We calculated the net spin moment per atom and density of states near the Fermi level of 10 crystals that contain oxygen with PBEsol, using Quantum ESPRESSO, and collected the results in the table below.

| crystal | structure | net moment per atom (μB) | DOS within 0.2 eV of the Fermi level (states/eV per atom) |
|---|---|---|---|
| HfVO4 | Cmmm | 0.2 | 0.59 |
| Ba2VSbO6 | Fm-3m | 0.2 | 0.58 |
| CaRu2GeO6 | Fm-3m | 0.3 | 0.51 |
| ZnCoPb2O4 | P4/mmm | 0.3 | 0.50 |
| Li4VO4 | I-4 | 0.1 | 0.48 |
| BaHfFe2O6 | R32 | 0.6 | 0.48 |
| Mn2SeO | R-3m | 2.0 | 0.45 |
| SrMnCO2 | P4/mmm | 0.3 | 0.36 |
| VSnO4 | Cmmm | 0.2 | 0.34 |
| Sr2CrWO6 | Fm-3m | 0.2 | 0.15 |

Within this set of crystals, the density of states near the Fermi level showed no clear dependence on the net spin moment per atom. The density of states near the Fermi level ranged from 0.15 states/eV per atom for Sr2CrWO6 to 0.59 states/eV per atom for HfVO4. The calculations did not show that all of the crystals can be prepared. Some of them exist only on paper.